For 7 films with (100) faces that contain phosphorus, the table gives the minimum direct gap, electron affinity and ionisation energy as we calculate them with PBE+D3(BJ), using VASP. The crystal structures come from an earlier relaxation with PBE.

| crystal | crystal structure | film | minimum direct gap (eV) | electron affinity (eV) | ionisation energy (eV) |
|---|---|---|---|---|---|
| Sr2ZnCdP2F2(100) | – | 8 Å, Cd at the surface | 0.5 | 3.0 | 3.514 |
| SrZnPF(100) | – | 8 Å, Zn at the surface | 1.3 | 2.6 | 3.868 |
| In3AsP2(100) | I-4m2 | 8.5 Å | 1.0 | 4.1 | 5.073 |
| In5AsP4(100) | Imm2 | 8.5 Å | 1.1 | 4.0 | 5.158 |
| Al3Ga2As3P2(100) | Imm2 | 8.0 Å | 1.2 | 4.1 | 5.351 |
| Al2InP3(100) | Cmc2_1 | 12.0 Å | 2.1 | 3.9 | 5.723 |
| AlPO4(100) | I-4 | 10.2 Å | 3.8 | 4.6 | 8.382 |

Sr2ZnCdP2F2(100) gives the lowest ionisation energy we find in this table, 3.514 eV, while AlPO4(100) gives the highest ionisation energy, 8.382 eV. The minimum direct gap tends to rise with the ionisation energy: where the ionisation energy is higher, the minimum direct gap is mostly larger too. In5AsP4(100) and SrZnPF(100) go against this tendency. The ionisation energy of In5AsP4(100) is higher (5.158 eV against 3.868 eV), yet its minimum direct gap is smaller (1.1 eV against 1.3 eV). Among the crystals that contain aluminium, 3 in all, the mean ionisation energy is 6.485 eV. For the rest it is 4.403 eV.